Computed Young's modulus and bulk modulus of crystals of three elements

This table covers 11 crystals of three elements. Their Young's modulus and bulk modulus were obtained from calculations with MACE-MPA-0 in MACE 0.3.16.

```
crystal            Young's modulus (GPa)  bulk modulus (GPa)
Ti2Ta4N3 (C2/m)                      291              275.30
MnCoPt6 (Pmm2)                       165              211.29
TiAl3Ru4 (Im-3m)                     285              188.76
CdCo6Ge6 (P6/mmm)                    156              158.34
ScIn3O6 (R3)                         171              156.20
CrWP4 (Cm)                           245              155.66
NaCrS2 (R-3m)                         90               65.21
RbBiO2 (R-3m)                         88               64.60
MnHgS2 (Cm)                           35               46.52
Mg6TeSe5 (P31m)                       45               45.03
Rb4HfSe4 (P-43m)                      22               15.17
```

The Young's modulus is highest for Ti2Ta4N3, with 291 GPa, and lowest for Rb4HfSe4, with 22 GPa. Crystals with a higher bulk modulus generally have a higher Young's modulus as well. Take MnCoPt6 and CrWP4. The bulk modulus of MnCoPt6 is higher, 211.29 GPa against 155.66 GPa, but its Young's modulus, 165 GPa, is lower than that of CrWP4, 245 GPa.